## Computed density and volume per atom, crystals that contain palladium

Calculated density and volume per atom for 13 crystals that contain palladium are tabulated here. Method: PBE, program: the unnamed code. The atomic mass column is taken from the formula and was not calculated. Measured volumes are usually slightly smaller than those from PBE, so measured densities are slightly higher.

| crystal | structure | density (g/cm³) | mean atomic mass (u) | volume per atom (Å³) |
|---|---|---|---|---|
| Zr4PdGe | P4/mmm | 4.80 | 91 | 31.4 |
| PdSb3 | P6_3/mmc | 7.51 | 118 | 26.1 |
| BaPdMo2 | R-3m | 6.96 | 109 | 26.0 |
| Pd3Bi2Br | P4/mmm | 9.31 | 136 | 24.3 |
| AgPdCl3 | P6_3/mmc | 4.46 | 64 | 23.9 |
| CsBaPd4 | F-43m | 8.57 | 116 | 22.5 |
| Pd2Br | Pnnm | 8.14 | 98 | 19.9 |
| PdGe3 | Cu3Au type | 7.55 | 81 | 17.8 |
| Zr2PdSi4Ge | Pmmn | 5.68 | 59 | 17.3 |
| ZrPd3Ge2 | P4/mmm | 9.20 | 93 | 16.7 |
| PdIrSi4 | P4/mmm | 7.17 | 68 | 15.9 |
| PdB3 | P4_2/mcm | 4.91 | 35 | 11.7 |
| PdC3 | Im-3m | 6.69 | 36 | 8.8 |

- Where the mean atomic mass is higher, the volume per atom is larger in most cases.
- The comparison between CsBaPd4 and Zr4PdGe breaks the pattern. The mean atomic mass is 116 u for CsBaPd4 and 91 u for Zr4PdGe, but the volume per atom of CsBaPd4, 22.5 Å³, is smaller than the 31.4 Å³ found for Zr4PdGe.
- The volume per atom is largest for Zr4PdGe and smallest for PdC3, at 31.4 Å³ and 8.8 Å³.